For 11 crystals that contain zirconium, the net spin moment per atom and formation energy were calculated with PBEsol, using VASP 6.6.1. The results are given in the table below. The mean atomic mass follows from the chemical formula alone and is not a result of the calculations.

\begin{tabular}{lrrr}
\hline
crystal & net moment per atom (μB) & mean atomic mass (u) & formation energy (eV/atom) \\
\hline
CaZrFe4 (F-43m) & 0.90 & 59 & 0.0172 \\
CaZrMn4Si4 (C2/m) & 0.69 & 46 & -0.5399 \\
ZrFe6Ge6 (P6/mmm) & 0.61 & 66 & -0.3464 \\
ZrTiCr2N4 (Pmm2) & 0.53 & 37 & -1.2336 \\
ZrVO4 (Pmc2\_1) & 0.17 & 34 & -2.8423 \\
ZrTi5CrN7 (I4mm) & 0.15 & 34 & -1.7150 \\
Zr2HfVN4 (C2/m) & 0.12 & 58 & -1.7400 \\
ZrCuTeO6 (P4\_2nm) & 0.11 & 42 & -1.7372 \\
ZrTiNb2O8 (Pm) & 0.10 & 38 & -2.9319 \\
ZrCo3Ni3Si6 (Cmm2) & 0.03 & 47 & -0.6715 \\
ZrTi2NbGe4O16 (I222) & 0.01 & 34 & -2.3767 \\
\hline
\end{tabular}

Of all crystals listed, CaZrFe4 has the largest net spin moment per atom (0.90 μB), while ZrTi2NbGe4O16 has the smallest (0.01 μB). In most cases, the crystals with a higher formation energy are also those with a larger net spin moment per atom. The tendency does not hold for every pair. For ZrCo3Ni3Si6, the formation energy is higher than for ZrVO4 (-0.6715 eV/atom and -2.8423 eV/atom), but the net spin moment per atom is smaller (0.03 μB and 0.17 μB).